Crystals of space group Amm2: minimum direct gaps

The minimum direct gaps given here for 19 crystals of space group Amm2 are computed values. They come from PBE0@PBE calculations carried out with GPAW 26.7.0. The atomic positions and cell shapes were taken from a prior PBE relaxation. Unlike the other columns, the mean atomic mass is not computed. It is fixed by the composition.

```
crystal	mean atomic mass (u)	minimum direct gap (eV)
Zr3HfO8	48.3	6.939
CsNbO3	54.8	6.793
CaBe3O4	16.4	6.204
BaCaZr2O6	45.6	6.186
BaSrZr2O6	50.3	6.128
NaNbO3	32.8	5.606
NaLiTa2O6	48.8	5.364
RbLiTa2O6	55.0	5.350
SrHf2SnO6	65.9	5.265
BaHf2SnO6	70.9	5.249
CaHf2SnO6	61.2	5.145
Sr2ZrSnO6	48.1	5.117
MgZn3S4	43.6	4.046
MgCd3S4	61.2	3.090
GePN3	29.1	3.083
AlGa3P4	45.0	3.048
MgZn2CdO4	41.4	2.967
Zr3HfS8	59.1	2.653
Cd4TeS3	84.2	1.709
```

The minimum direct gap of Zr3HfO8 is the largest in this set, at 6.939 eV. At the other end, Cd4TeS3 has a minimum direct gap of 1.709 eV. The data give no sign of a systematic connection between minimum direct gap and mean atomic mass. 13 crystals in the table contain oxygen. Their mean minimum direct gap is 5.563 eV. The remaining crystals average 2.938 eV. Compare CaBe3O4 and BaCaZr2O6. Their minimum direct gaps are 6.204 eV and 6.186 eV, nearly equal. Their mean atomic masses are 16.4 u and 45.6 u, clearly different.